# Crystals that contain cadmium and their minimum direct gap, density and mean nearest-neighbour distance

This table covers 12 crystals that contain cadmium. Their minimum direct gap, density and mean nearest-neighbour distance were calculated with PBE+D4 using VASP. Mean atomic masses in the table come directly from the formulas, not from the calculations.

```
crystal                    minimum direct gap (eV)  density (g/cm³)  mean atomic mass (u)  mean nearest-neighbour distance (Å)
Zn3CdTe4 (P3m1)                               0.92              5.7                   102                                 2.66
CaCdBr4 (P2/m)                                3.00              4.3                    79                                 2.83
KCdF3 (cubic perovskite)                      4.57              3.9                    42                                 2.41
MgCdS2 (R3m)                                  1.95              3.5                    50                                 2.46
ZnCdSe2 (R3m)                                 0.68              5.4                    84                                 2.50
RbCdF3 (cubic perovskite)                     4.48              4.7                    51                                 2.42
Zn2Cd2SeS3 (P3m1)                             1.16              4.8                    66                                 2.43
Cd3SeS2 (C2)                                  0.67              6.0                    80                                 2.56
ZnCdSe2 (P3m1)                                0.70              5.4                    84                                 2.51
CdSe (zinc blende)                            0.57              5.5                    96                                 2.65
MgCdS2 (P3m1)                                 2.01              3.5                    50                                 2.46
CsCdF3 (cubic perovskite)                     4.24              5.4                    60                                 2.45
```

In most cases, a crystal whose mean atomic mass is higher also has a higher density. Compared with CsCdF3, CaCdBr4 has a higher mean atomic mass, 79 u against 60 u. Even so, its density of 4.3 g/cm³ is lower than that of CsCdF3, 5.4 g/cm³. Although the atoms of CaCdBr4 are heavier, it is the less dense of the two because they take up more room: 30.510 Å³ per atom against 18.643 Å³ for CsCdF3. Density is the mean atomic mass divided by the volume per atom, so the larger volume outweighs the extra mass.